Calculated volume per atom, elastic constant C44, minimum optical phonon frequency and elastic constant C11 of crystals of space group Fm-3m

For 11 crystals of space group Fm-3m, the volume per atom, elastic constant C44, minimum optical phonon frequency and elastic constant C11 were calculated with PET-MAD-S 1.6, using UPET, and are given below.

| crystal | volume per atom (Å³) | C44 (GPa) | min. optical phonon at Γ (cm⁻¹) | C11 (GPa) |
|---|---|---|---|---|
| Sr2VAlO6 | 10.928 | 149.1 | 145.7 | 317 |
| InMo3 | 16.722 | 76.0 | 131.9 | 218 |
| LaSc3 | 27.426 | 32.4 | 72.3 | 44 |
| Li3Au | 15.318 | 25.2 | 171.2 | 41 |
| Nb3Mo | 17.467 | 24.0 | 160.4 | 180 |
| ZrZn3 | 15.977 | 24.0 | 141.8 | 123 |
| Li3Hg | 17.119 | 19.1 | 173.8 | 29 |
| Cs2SnF6 | 21.286 | 18.0 | 68.5 | 44 |
| In2SnF6 | 18.041 | 7.6 | -37.0 | 36 |
| Cs2RbBiH6 | 23.177 | 6.7 | -79.2 | 37 |
| K2AgWCl6 | 26.494 | 6.4 | -62.7 | 57 |

Of the crystals in the table, Li3Hg had the highest minimum optical phonon frequency, at 173.8 cm⁻¹, and Cs2RbBiH6 the lowest, at -79.2 cm⁻¹. In most cases, a larger volume per atom went with a lower minimum optical phonon frequency. One counterexample was Li3Hg, whose volume per atom of 17.119 Å³ was larger than that of Sr2VAlO6, at 10.928 Å³. Its minimum optical phonon frequency, 173.8 cm⁻¹, was nevertheless higher than the 145.7 cm⁻¹ found for Sr2VAlO6.

A negative frequency in the following table was the record of an imaginary phonon mode. Such a mode showed that the structure could not remain stable in the form that was computed.